## Worked example with crystals of space group I4mm: formation energy and density of states near the Fermi level

In this example, VASP 6.6.1 and rev-vdW-DF2 were used to calculate the formation energy and density of states near the Fermi level for 8 crystals of space group I4mm, and the results are collected in the table below.

| crystal | formation energy (eV/atom) | DOS within 0.2 eV of the Fermi level (states/eV per atom) |
|---|---|---|
| ZnCu2SnO4 | -0.9104 | 0.303 |
| MgCu3O4 | -1.0303 | 0.392 |
| InNiSi | 0.0336 | 0.534 |
| CdCu2SnO4 | -0.8676 | 0.397 |
| LaAl3Pd | -0.7302 | 0.497 |
| LaAl3Ag | -0.4664 | 0.280 |
| InCuAg | 0.0507 | 0.262 |
| LaAl3Pt | -0.8727 | 0.502 |

A quick scan shows that the formation energy ranges from -1.0303 eV/atom for MgCu3O4 up to 0.0507 eV/atom for InCuAg. In this set of crystals, the density of states near the Fermi level does not tell us much about the formation energy. The two show no clear connection. If we average separately, the 3 crystals that contain oxygen reach a mean formation energy of -0.9361 eV/atom, and the rest reach -0.3970 eV/atom.